# Crystals that contain titanium: density and formation energy

The density and formation energy below were calculated for 8 crystals that contain titanium with WC, using SIESTA.

| crystal | structure | density (g/cm³) | formation energy (eV/atom) |
|---|---|---|---|
| TiPdSi2 | P2_1/m | 5.891 | -0.54 |
| ZrHfTi2Si3Ge | Pm | 6.678 | -0.83 |
| Zr3Ti5Si8 | Pm | 4.862 | -0.88 |
| HfTi3S8 | Cmmm | 4.047 | -1.45 |
| TiNb5N6 | Cmmm | 7.888 | -1.51 |
| ZrTiSi2N4O2 | P1 | 3.266 | -1.91 |
| TiCrPb2O6 | P4/mmm | 8.637 | -2.09 |
| TiWO5 | Pmn2_1 | 5.633 | -2.56 |

Across these crystals, formation energy and density do not follow each other in any clear way.